Below are the mean nearest-neighbour distance and surface energy of 13 films that contain strontium. Every value was computed with PBEsol using Quantum ESPRESSO.

```
crystal,crystal structure,film,mean nearest-neighbour distance (Å),surface energy (J/m²)
SrB6(311),Pm-3m,5.0 Å,1.830,2.420
SrSb2O6(10-11),P-31m,7.0 Å,2.016,0.883
Sr2TiSnO6(100),I4/m,11.2 Å,2.043,1.124
Sr2CuO3(001),Immm,18.8 Å,2.122,0.660
BaSrNF(11-20),R3m,7.7 Å,2.425,0.664
SrO(110),rock salt,5.4 Å,2.477,1.414
BaSr4O5(010),Immm,10.4 Å,2.496,0.486
SrCuSb(11-20),P6_3/mmc,4.5 Å,2.665,0.828
SrScSi2Sn2(010),Amm2,6.4 Å,2.830,0.753
SrCaPBr(110),P4/mmm,12.3 Å,2.923,0.334
Sr2Si(010),Pnma,10.2 Å,3.079,0.664
K5Sr2As3(100),I4/mmm,5.4 Å,3.184,0.289
Rb5Sr2Bi3(100),I4/mmm,5.9 Å,3.532,0.234
```

The mean nearest-neighbour distance and the surface energy run roughly against each other in this table, in that a larger mean nearest-neighbour distance usually comes with a lower surface energy. This does not hold for SrCuSb(11-20) and Sr2CuO3(001). The mean nearest-neighbour distance of SrCuSb(11-20) is larger (2.665 Å against 2.122 Å), but its surface energy of 0.828 J/m² is higher than the 0.660 J/m² of Sr2CuO3(001). Likewise, Sr2Si(010) and BaSr4O5(010) do not follow the trend. The mean nearest-neighbour distance of Sr2Si(010) is larger, at 3.079 Å against 2.496 Å for BaSr4O5(010), yet the surface energy of Sr2Si(010), 0.664 J/m², is higher than that of BaSr4O5(010), 0.486 J/m². The mean nearest-neighbour distance of SrO(110) and of BaSr4O5(010) is nearly identical, at 2.477 Å and 2.496 Å, yet the surface energy is 1.414 J/m² for SrO(110) and 0.486 J/m² for BaSr4O5(010). SrB6(311) has the highest surface energy in the table, at 2.420 J/m², while Rb5Sr2Bi3(100) has the lowest surface energy, at 0.234 J/m².